Using VASP with PW91, the density and maximum atomic spin moment were computed for 6 crystals of space group P3m1. The table below summarises the results. The mean atomic mass was determined from the chemical formula and not from the calculations.

| crystal | mean atomic mass (u) | density (g/cm³) | max. spin moment of an atom (μB) |
|---|---|---|---|
| FeNiPt | 103 | 12.984 | 2.80 |
| Co2AgRh | 82 | 10.055 | 1.79 |
| VSnPbC | 97 | 7.558 | 1.40 |
| ZrHfVO6 | 46 | 7.426 | 1.06 |
| Ni2AgRh | 82 | 9.995 | 0.79 |
| TiMoCN | 42 | 6.825 | 0.08 |

The table showed a tendency for the density to be higher in crystals where the maximum atomic spin moment was larger. One exception was VSnPbC, whose maximum atomic spin moment of 1.40 μB was larger than the 0.79 μB of Ni2AgRh, while its density, 7.558 g/cm³, was lower than that of Ni2AgRh, 9.995 g/cm³. With PW91, calculated volumes generally exceed measured ones by a small amount, so the densities come out somewhat low.